## Mean nearest-neighbour distance and density of crystals that contain tin

Below you'll find the mean nearest-neighbour distance and density of 12 crystals that contain tin. Everything was calculated in VASP at the PBEsol level. The mean atomic mass follows directly from the chemical formula, so no calculation was needed for it.

| crystal | structure | mean atomic mass (u) | mean nearest-neighbour distance (Å) | density (g/cm³) |
|---|---|---|---|---|
| Si2Ge3SnAs8 | Pm | 70.87 | 2.43 | 4.834 |
| Si2GeSn | P3m1 | 61.88 | 2.43 | 4.280 |
| HfSi2SnO8 | Cm | 40.11 | 1.83 | 6.605 |
| Si2Sn5C3 | Cm | 68.58 | 2.15 | 5.892 |
| Si5Sn7 | P3m1 | 80.95 | 2.59 | 4.811 |
| Cs2Sn2I3Br3 | Cmmm | 112.37 | 3.13 | 4.402 |
| NiSn8Sb | C222 | 113.01 | 2.73 | 7.397 |
| Cu2PdSn | Heusler | 88.06 | 2.66 | 10.101 |
| PtSn4 | Ccce | 133.98 | 2.79 | 9.475 |
| In5Sn | C2/m | 115.47 | 3.26 | 7.441 |
| BaSn2Sb2 | P-3m1 | 123.65 | 3.05 | 6.043 |
| ZrSnPb2O6 | Pm | 72.03 | 2.10 | 8.455 |

There's a general trend here: the higher the mean atomic mass, the larger the mean nearest-neighbour distance, more or less. ZrSnPb2O6 and Si2GeSn don't follow the trend. The mean atomic mass of ZrSnPb2O6 is 72.03 u, that of Si2GeSn 61.88 u, yet ZrSnPb2O6 has the smaller mean nearest-neighbour distance: 2.10 Å against 2.43 Å. The largest mean nearest-neighbour distance in the table belongs to In5Sn, at 3.26 Å, and the smallest to HfSi2SnO8, at 1.83 Å.